**Calculated ionisation energy and band gap of films that contain carbon**

The table lists the ionisation energy and band gap of 6 films that contain carbon. All values were calculated with PBE in GPAW 26.7.0.

```
crystal         crystal structure                    film  ionisation energy (eV)  band gap (eV)
SrCO3(001)                   Pnma                  17.0 Å                   4.495            3.6
MgSnTeC(11-20)                  –  8 Å, Te at the surface                   4.549            0.2
Al2CS(11-20)                  R3m                   8.7 Å                   4.598            0.6
TiSi3C4(11-20)               P3m1                   6.3 Å                   4.904            1.1
TiSiC2(10-10)              P6_3mc                   5.6 Å                   5.172            1.0
SiC(110)              zinc blende        15.5 Å, H-capped                   5.054            1.7
```

The ionisation energy and the band gap are not clearly related here. In band gap, SrCO3(001) leads the table with 3.6 eV. MgSnTeC(11-20) comes last with 0.2 eV.